We used the unnamed code with PBEsol to calculate the Fermi velocity and Poisson's ratio of 8 crystals that contain ruthenium. The table shows the values.

```json
[
  {"crystal": "RhRu2 (CdI2 type)", "mean Fermi velocity (×10⁵ m/s)": 5.47, "Poisson's ratio": 0.2399},
  {"crystal": "PdRuGe (half-Heusler)", "mean Fermi velocity (×10⁵ m/s)": 4.70, "Poisson's ratio": 0.3720},
  {"crystal": "RuW (Pmma)", "mean Fermi velocity (×10⁵ m/s)": 3.85, "Poisson's ratio": 0.3580},
  {"crystal": "TiTaRhRu (P4mm)", "mean Fermi velocity (×10⁵ m/s)": 3.77, "Poisson's ratio": 0.3399},
  {"crystal": "CuRuW2 (I4/mmm)", "mean Fermi velocity (×10⁵ m/s)": 3.41, "Poisson's ratio": 0.3458},
  {"crystal": "AgRu2W (Heusler)", "mean Fermi velocity (×10⁵ m/s)": 3.32, "Poisson's ratio": 0.3922},
  {"crystal": "Fe2RuSn (F-43m)", "mean Fermi velocity (×10⁵ m/s)": 3.09, "Poisson's ratio": 0.3453},
  {"crystal": "CoRu2Sn (Heusler)", "mean Fermi velocity (×10⁵ m/s)": 2.06, "Poisson's ratio": 0.3474}
]
```

No clear relation between the Fermi velocity and the Poisson's ratio is apparent in these data. RhRu2 has the highest Fermi velocity, at 5.47 ×10⁵ m/s, and CoRu2Sn the lowest, at 2.06 ×10⁵ m/s.